The following table contains calculated shear modulus, density, minimum optical phonon frequency and elastic constant C33 for 7 crystals of space group P4/mmm. All calculations used PET-OMAD-S and were run in UPET.

```
crystal     shear modulus (GPa)  density (g/cm³)  min. optical phonon at Γ (cm⁻¹)  C33 (GPa)
CaHfCd2Sn4                23.10              8.3                               66        103
Sc2ZnGa                   45.20              5.2                               60        108
Ag6AsP                    29.22              9.4                               33        143
Cu2AgAu                   40.07             12.7                              101        155
Ge2SeS                    34.93              5.2                             -117        170
GaPt6Sb                   54.40             18.2                               58        268
Re3MoO12                 128.55              6.6                               38        627
```

Across the table, the elastic constant C33 is highest for Re3MoO12 (627 GPa) and lowest for CaHfCd2Sn4 (103 GPa). In most cases, a crystal whose elastic constant C33 is higher also has a shear modulus that is higher. Ge2SeS and Sc2ZnGa provide a counterexample. The elastic constant C33 of Ge2SeS is higher (170 GPa against 108 GPa), but the shear modulus of Ge2SeS is lower (34.93 GPa against 45.20 GPa).

In the phonon frequencies tabulated below, a negative entry stands for an imaginary frequency. Such a mode means that the structure is unstable in this form.